The table below lists the net spin moment per atom and degree of spin polarisation near the Fermi level of 16 crystals of space group Pm-3m, calculated with PBE in Quantum ESPRESSO 7.5.

```
crystal,net moment per atom (μB),degree of spin polarisation (%)
TiIn3N4,0.11,88
LiNi3C,0.11,20
MgCo3C,0.21,54
LiCo3C,0.41,82
ZnCo3N,0.58,37
Mn3AlC,0.82,41
AlFe3B,0.83,70
VCo3N,0.96,38
TiCr3N4,1.01,38
GaFe3N,1.08,13
Mn3InC,1.20,56
Co4N,1.29,81
Cr3GaP,1.57,20
Fe4C,1.63,73
Fe3PdN,1.66,70
Mn3GaP,2.01,24
```

No consistent pattern links the degree of spin polarisation near the Fermi level to the net spin moment per atom among these crystals. The 3 crystals that contain gallium have a mean net spin moment per atom of 1.55 μB, while the remaining ones average 0.83 μB.